For 10 crystals of space group Cm, the density and volume per atom come from calculations with PET-OMat-S in UPET. The table collects them. The calculations do not give the mean atomic mass. It is derived from the formula of each crystal.

```
crystal      mean atomic mass (u)  density (g/cm³)  volume per atom (Å³)
Mg3Cd4Te6Se                  97.7            4.700                  34.5
AlGaInAs3                    72.7            4.737                  25.5
Zn2CdSe2S                    72.2            4.935                  24.3
B2SbAs                       54.6            5.599                  16.2
Fe2BiSbO6                    53.8            6.226                  14.4
ZrHfW2N4O4                   63.1            7.383                  14.2
TiNb3C2                      58.4            6.920                  14.0
Si2GeC3                      27.5            3.441                  13.3
MgMnO2                       27.8            3.487                  13.2
Al3BN4                       18.5            3.241                   9.5
```

Crystals with a higher mean atomic mass mostly have a larger volume per atom as well. Compare ZrHfW2N4O4 with B2SbAs. The mean atomic mass is 63.1 u for ZrHfW2N4O4 and 54.6 u for B2SbAs. The volume per atom is 14.2 Å³ for ZrHfW2N4O4 and 16.2 Å³ for B2SbAs, so it is smaller for the crystal with the higher mean atomic mass. At the top of the range in volume per atom is Mg3Cd4Te6Se, with 34.5 Å³. At the bottom is Al3BN4, with 9.5 Å³. Some of these crystals exist only on paper. The calculations do not show whether all of them can be made.